**Band gap and effective hole mass of crystals of space group Pm**

The band gap and effective hole mass of 8 crystals of space group Pm were calculated with PBEsol, using Quantum ESPRESSO, and are collected in the table.

```
crystal       band gap (eV)  hole mass (mₑ)
BaHf2PbO6              3.68           0.674
HfSi5N8                2.92           1.188
Y2Tl2S3O               1.25           0.407
CaY2TeSe3              0.88           0.331
Al6Sb5As               0.67           0.176
Y2Sc4GaInN8            0.58           0.571
Ta3VS10                0.51           1.539
Y2Sc6AlInN10           0.32           0.720
```

Within the present data, the effective hole mass gives no clear indication of the band gap. The smallest band gap in the table is that of Y2Sc6AlInN10 (0.32 eV), and the largest band gap is that of BaHf2PbO6 (3.68 eV).

With PBEsol, calculated band gaps generally fall below the measured values. It should be kept in mind that such calculations do not show whether every crystal listed can be made. Some have so far been described only on paper.